## Films with (001) faces compared by work function and density of states near the Fermi level

Using GPAW and the r2SCAN method, we computed the work function and density of states near the Fermi level for 8 films with (001) faces, and the table gathers them in one place. The atomic positions and cell shapes come from an earlier relaxation with PBE, a different method from the one used for the values themselves.

| crystal | crystal structure | film | work function (eV) | DOS within 0.2 eV of the Fermi level (states/eV per atom) |
|---|---|---|---|---|
| In(001) | bcc | 13.3 Å | 3.913 | 0.6 |
| PdSe2(001) | Pa-3 | 12.5 Å | 5.057 | 0.4 |
| Al3GaPt4(001) | – | 10 Å, Ga at the surface | 4.618 | 0.3 |
| Au(001) | fcc | 10.4 Å | 5.060 | 0.3 |
| AlSb2As3(001) | – | 8 Å, Sb at the surface | 4.625 | 0.4 |
| TiSi(001) | Pnma | 12.5 Å | 4.113 | 0.7 |
| Co2MoB4(001) | Immm | 6.2 Å | 5.095 | 0.6 |
| TaC(001) | – | 11 Å, Ta at the surface | 3.552 | 0.3 |

The work function ranges from 3.552 eV for TaC(001) up to 5.095 eV for Co2MoB4(001). There is no evident pattern connecting the work function with the density of states near the Fermi level among these crystals. Although Au(001) and Co2MoB4(001) share almost the same work function, 5.060 eV and 5.095 eV, the density of states near the Fermi level of Au(001) is 0.3 states/eV per atom and that of Co2MoB4(001) is 0.6 states/eV per atom.